Here you find calculated band gap, formation energy, mean nearest-neighbour distance and density for 13 crystals that contain lead. The method is r2SCAN, and the program is the unnamed code.

```json
[
  {"crystal": "TiPb2O6", "structure": "C222", "band gap (eV)": 1.9, "formation energy (eV/atom)": -1.40, "mean nearest-neighbour distance (Å)": 1.91, "density (g/cm³)": 4.348},
  {"crystal": "SrTi2PbO6", "structure": "Amm2", "band gap (eV)": 2.7, "formation energy (eV/atom)": -3.00, "mean nearest-neighbour distance (Å)": 2.01, "density (g/cm³)": 6.587},
  {"crystal": "CaTi2PbSeO5", "structure": "Amm2", "band gap (eV)": 1.5, "formation energy (eV/atom)": -2.63, "mean nearest-neighbour distance (Å)": 2.02, "density (g/cm³)": 5.367},
  {"crystal": "Tl2CuPb2O6", "structure": "I4/mmm", "band gap (eV)": 0.0, "formation energy (eV/atom)": -0.85, "mean nearest-neighbour distance (Å)": 2.09, "density (g/cm³)": 9.937},
  {"crystal": "BaZr2PbO6", "structure": "Cm", "band gap (eV)": 4.0, "formation energy (eV/atom)": -3.15, "mean nearest-neighbour distance (Å)": 2.16, "density (g/cm³)": 6.997},
  {"crystal": "CdPbS2", "structure": "I4/mcm", "band gap (eV)": 0.4, "formation energy (eV/atom)": -0.60, "mean nearest-neighbour distance (Å)": 2.73, "density (g/cm³)": 7.002},
  {"crystal": "In3Ru2Pb", "structure": "Fmmm", "band gap (eV)": 0.0, "formation energy (eV/atom)": 0.00, "mean nearest-neighbour distance (Å)": 2.76, "density (g/cm³)": 9.660},
  {"crystal": "Sn5PbS6", "structure": "C2/m", "band gap (eV)": 0.0, "formation energy (eV/atom)": -0.46, "mean nearest-neighbour distance (Å)": 2.86, "density (g/cm³)": 5.533},
  {"crystal": "CdSiPb", "structure": "P6_3/mmc", "band gap (eV)": 0.0, "formation energy (eV/atom)": 0.46, "mean nearest-neighbour distance (Å)": 2.96, "density (g/cm³)": 8.138},
  {"crystal": "SnPbTeS", "structure": "R3m", "band gap (eV)": 0.5, "formation energy (eV/atom)": -0.45, "mean nearest-neighbour distance (Å)": 2.98, "density (g/cm³)": 6.772},
  {"crystal": "Sn5PbSe6", "structure": "C2/m", "band gap (eV)": 0.0, "formation energy (eV/atom)": -0.45, "mean nearest-neighbour distance (Å)": 2.99, "density (g/cm³)": 6.397},
  {"crystal": "HgPb2TeSe2", "structure": "Immm", "band gap (eV)": 0.0, "formation energy (eV/atom)": -0.41, "mean nearest-neighbour distance (Å)": 3.03, "density (g/cm³)": 8.551},
  {"crystal": "PbSe", "structure": "rock salt", "band gap (eV)": 0.7, "formation energy (eV/atom)": -0.68, "mean nearest-neighbour distance (Å)": 3.09, "density (g/cm³)": 8.061}
]
```

Group the crystals by whether they contain oxygen. The 5 that do have a mean band gap of 2.0 eV. Those that do not have a mean of 0.2 eV. As a rule, a higher formation energy comes with a smaller band gap. There may be exceptions. Take SnPbTeS and Tl2CuPb2O6. The formation energy of SnPbTeS is higher (−0.45 eV/atom vs. −0.85 eV/atom), but its band gap is larger (0.5 eV vs. 0.0 eV). This goes against the trend.